Crystals of space group P-1: density and volume per atom

For 15 crystals of space group P-1, the density and volume per atom given here were computed with PET-MAD-S 1.6, using UPET.

\begin{tabular}{lrr}
\hline
crystal & density (g/cm³) & volume per atom (Å³) \\
\hline
HfSiGeSnO8 & 7.0 & 10.4 \\
TaVO5 & 6.7 & 11.1 \\
AgSiF6 & 4.3 & 12.2 \\
TiNbSbO6 & 5.4 & 12.3 \\
AgGeF6 & 4.7 & 13.1 \\
AgSnF6 & 4.8 & 14.6 \\
Na4SnO4 & 3.4 & 14.8 \\
LuV4AgO12 & 4.2 & 14.9 \\
AgPbF6 & 5.7 & 15.6 \\
Zr3HfSi8 & 5.7 & 16.6 \\
TaVS5 & 4.9 & 19.0 \\
YW6P4Cl4 & 8.4 & 19.2 \\
RbCdGeAs2 & 5.0 & 28.0 \\
Ca4Zr3HfTe12 & 5.7 & 31.2 \\
La3SiI5 & 4.8 & 41.6 \\
\hline
\end{tabular}

The largest volume per atom in the set belongs to La3SiI5 (41.6 Å³), and the smallest belongs to HfSiGeSnO8 (10.4 Å³). The density and the volume per atom show no clear relation in this table. To obtain the density in g/cm³, the mean atomic mass in u is divided by the volume per atom in Å³ and the result is multiplied by 1.6605.